## Computed maximum atomic spin moment and formation energy across crystals that contain nickel

We report the maximum atomic spin moment and formation energy of 14 crystals that contain nickel, calculated at the PBEsol level with the unnamed code. We list the mean atomic mass for reference. It follows from the formula.

```
crystal,structure,mean atomic mass (u),max. spin moment of an atom (μB),formation energy (eV/atom)
Fe3Ni5Pt8,Amm2,126.35,3.0,-0.14
Fe4Ni7Pt5,P-4m2,100.60,3.0,-0.16
Mn2Fe3Ni4Pt3,Pm,91.45,3.1,-0.10
Mn2NiIr,C2/m,90.20,2.2,-0.07
Co2Ni2Pd,R-3m,68.33,1.8,0.09
MnFe3Ni12,P4/mmm,57.92,3.1,-0.09
Fe3CoNi3,Imm2,57.51,2.5,0.01
Ni2Cu2N,P4/mmm,51.70,0.2,0.19
NiAuF6,P-3,46.21,1.3,-1.22
VNiSi,half-Heusler,45.91,0.7,-0.36
Cr2NiS4,C2/m,41.56,2.2,-0.65
ZnCdNi4O8,I-4,38.61,0.7,-0.95
Mg12Co5Ni,C222,35.83,1.1,0.04
KNaNiF4,I4mm,28.11,1.5,-2.28
```

As a general tendency, the maximum atomic spin moment is larger in crystals whose mean atomic mass is higher. Compare Ni2Cu2N and KNaNiF4: the mean atomic mass is higher for Ni2Cu2N (51.70 u against 28.11 u), while the maximum atomic spin moment of Ni2Cu2N is smaller (0.2 μB against 1.5 μB). The mean maximum atomic spin moment comes to 2.9 μB across the 5 crystals that contain iron, and to 1.3 μB across the others.